## Calculated band gap, ionisation energy and electron affinity of films with (11-20) faces

Here you will find 8 films with (11-20) faces with their band gap, ionisation energy and electron affinity, each value calculated using revPBE as implemented in GPAW. The crystal structures were relaxed beforehand with PBEsol, a different method from the one used for the values here.

```
crystal          crystal structure    film  band gap (eV)  ionisation energy (eV)  electron affinity (eV)
YCuO2(11-20)                  R-3m   5.3 Å           1.64                     3.3                    1.64
BN(11-20)                 wurtzite  12.7 Å           4.07                     6.6                    2.49
Ga2SbAs(11-20)                 R3m   8.3 Å           0.89                     4.5                    3.63
Y2H2C(11-20)                 P-3m1   3.6 Å           0.94                     2.4                    1.48
VInC2(11-20)                   R3m   8.5 Å           0.18                     3.9                    3.74
Zn2PI(11-20)                   R3m   6.0 Å           2.15                     5.4                    3.29
MgCd2AsP(11-20)               P3m1   8.4 Å           0.22                     4.3                    4.13
In3Sb2As(11-20)               P3m1   4.5 Å           1.32                     4.6                    3.32
```

Of all entries, MgCd2AsP(11-20) has the largest electron affinity (4.13 eV) and Y2H2C(11-20) has the smallest electron affinity (1.48 eV). The electron affinity mostly runs against the band gap. Crystals whose band gap is larger generally show a smaller electron affinity. The trend does not hold for Zn2PI(11-20) compared with Y2H2C(11-20). Although Zn2PI(11-20) has the larger band gap, 2.15 eV against 0.94 eV, its electron affinity of 3.29 eV is larger than the 1.48 eV of Y2H2C(11-20). If you separate out the 3 crystals that contain arsenic, their mean electron affinity comes to 3.69 eV. The remaining crystals have a mean of 2.53 eV.